# Calculated minimum direct gap and effective electron mass of crystals that contain hydrogen

We calculate the minimum direct gap and effective electron mass of 7 crystals that contain hydrogen with revPBE+D3(BJ), using CP2K, and collect the results in the table below. We take the crystal structures as relaxed with PBEsol and do not relax them again. The formula fixes the mean atomic mass, so this column is not a calculated result.

```
crystal    structure  mean atomic mass (u)  minimum direct gap (eV)  electron mass (mₑ)
Ba8P4H2O      I4/mmm                 82.70                    0.738                 0.2
Ba8As4H2O     I4/mmm                 94.42                    0.740                 0.3
Mg3H2Cl4      I4/mmm                 24.08                    3.871                 0.4
Li4HN         I4_1/a                  7.13                    2.566                 0.6
Sr3MgHF7        Amm2                 35.10                    4.950                 1.4
Sr3CaHF7        Amm2                 36.41                    5.503                 1.5
BaSr3HF7        Amm2                 44.52                    5.188                 1.7
```

In most cases a larger minimum direct gap comes with a larger effective electron mass. A case that does not fit is the comparison of Mg3H2Cl4 (minimum direct gap 3.871 eV, effective electron mass 0.4 mₑ) with Li4HN (minimum direct gap 2.566 eV, effective electron mass 0.6 mₑ), where the larger minimum direct gap is accompanied by a smaller effective electron mass. Averaging over the 3 crystals that contain fluorine, we obtain a minimum direct gap of 5.214 eV. The remaining crystals average 1.979 eV. Among the crystals, Sr3CaHF7 reaches the largest minimum direct gap with 5.503 eV, while Ba8P4H2O shows the smallest minimum direct gap with 0.738 eV.